Calculation results for crystals of space group R-3m, density, Fermi velocity and volume per atom

This table holds calculated density, Fermi velocity and volume per atom for 7 crystals of space group R-3m. The method was PBEsol, run in CP2K. The mean atomic mass was worked out from the formula. The calculations did not produce it.

| crystal | density (g/cm³) | mean atomic mass (u) | mean Fermi velocity (×10⁵ m/s) | volume per atom (Å³) |
|---|---|---|---|---|
| ZrNbC2 | 7.328 | 52.0 | 6.47 | 11.791 |
| NbMn | 8.531 | 73.9 | 4.65 | 14.389 |
| ZrVC2 | 6.483 | 41.5 | 4.16 | 10.642 |
| ZrTaC2 | 10.502 | 74.0 | 7.46 | 11.708 |
| CoNiO2 | 6.624 | 37.4 | 2.15 | 9.377 |
| NbCr | 8.101 | 72.5 | 4.52 | 14.852 |
| HgSbS2 | 7.016 | 96.6 | 6.75 | 22.869 |

Where the mean atomic mass is higher, the Fermi velocity is mostly higher too. NbMn is an exception. Its mean atomic mass is higher than that of ZrNbC2, 73.9 u against 52.0 u. Yet its Fermi velocity is lower, 4.65 ×10⁵ m/s against 6.47 ×10⁵ m/s. For ZrTaC2, the Fermi velocity is 7.46 ×10⁵ m/s. No other crystal here reaches that. At the other end stands CoNiO2, with 2.15 ×10⁵ m/s.